For 20 crystals with the half-Heusler structure, the lattice parameter a, minimum optical phonon frequency and shear modulus were calculated with PET-OMat-S using UPET, and the results are given in the following table.

| crystal | a (Å) | min. optical phonon at Γ (cm⁻¹) | shear modulus (GPa) |
|---|---|---|---|
| YPtSn | 6.66 | 87 | 15 |
| LiCeBi | 6.88 | 107 | 22 |
| MgAuSb | 6.53 | 108 | 16 |
| DyPtBi | 6.74 | 110 | 44 |
| GaCuSi | 5.79 | 112 | 13 |
| CuAgSn | 6.19 | 112 | 20 |
| GaInPt | 6.27 | 118 | 21 |
| LiMgSb | 6.36 | 127 | 19 |
| NiCuPt | 5.62 | 140 | 4 |
| HfCoBi | 6.20 | 144 | 69 |
| LiMgSn | 6.40 | 158 | 12 |
| VOsSb | 6.09 | 164 | 25 |
| TaFeSb | 5.95 | 174 | 81 |
| HfNiGe | 5.85 | 191 | 84 |
| TaIrSi | 5.95 | 194 | 75 |
| CaMgGe | 6.80 | 194 | 25 |
| NbFeSb | 5.96 | 205 | 88 |
| CoSiGe | 5.51 | 231 | 54 |
| VNiSi | 5.47 | 281 | 72 |
| TiNiSi | 5.58 | 293 | 90 |

Of the crystals in the table, TiNiSi had the highest shear modulus, at 90 GPa, and NiCuPt the lowest, at 4 GPa. The shear modulus and the minimum optical phonon frequency generally rose together: a higher shear modulus mostly went with a higher minimum optical phonon frequency. This tendency did not hold for LiCeBi and NiCuPt. Although LiCeBi had the higher shear modulus (22 GPa against 4 GPa), its minimum optical phonon frequency of 107 cm⁻¹ was lower than the 140 cm⁻¹ of NiCuPt.